**Crystals that contain rubidium: effective electron mass, band gap and mean nearest-neighbour distance**

We ran r2SCAN calculations in VASP 6.6.1 for 16 crystals that contain rubidium. The table shows the resulting effective electron mass, band gap and mean nearest-neighbour distance.

| crystal | structure | electron mass (mₑ) | band gap (eV) | mean nearest-neighbour distance (Å) |
|---|---|---|---|---|
| CsRbPdBr5F | Imm2 | 0.71 | 0.82 | 2.634 |
| Rb2MnF6 | Fm-3m | 3.15 | 3.58 | 2.080 |
| RbLiSO | P3m1 | 0.96 | 1.06 | 2.115 |
| RbI | CsCl type | 0.30 | 4.14 | 3.839 |
| RbKH2 | P4/mmm | 0.52 | 3.25 | 2.921 |
| RbKSr2Cl6 | Cmmm | 0.46 | 5.50 | 2.957 |
| Rb2NaAlF6 | Fm-3m | 0.49 | 8.20 | 2.094 |
| Cs3RbPb4Br12 | Im-3m | 0.23 | 2.04 | 3.211 |
| RbIn2AgBr8 | P-1 | 0.41 | 1.28 | 2.720 |
| RbNaF2 | P4/mmm | 0.55 | 5.53 | 2.641 |
| RbBr | CsCl type | 0.33 | 4.83 | 3.575 |
| RbKSnI6 | Pc | 0.64 | 1.08 | 3.059 |
| Rb6Br5Cl | C2/m | 0.34 | 4.91 | 3.519 |
| Rb2KScF6 | Fm-3m | 0.53 | 7.42 | 2.302 |
| RbLiSe | P4/nmm | 0.29 | 2.98 | 2.926 |
| Rb2SnI6 | P2_1/c | 0.56 | 0.96 | 3.078 |

Rb2MnF6 has the smallest mean nearest-neighbour distance of all entries. RbI has the largest mean nearest-neighbour distance. Crystals with a larger mean nearest-neighbour distance tend to have a smaller effective electron mass. Compare RbKSnI6 (mean nearest-neighbour distance 3.059 Å, effective electron mass 0.64 mₑ) with Rb2NaAlF6 (mean nearest-neighbour distance 2.094 Å, effective electron mass 0.49 mₑ). RbKSnI6 has the larger mean nearest-neighbour distance, yet the larger effective electron mass.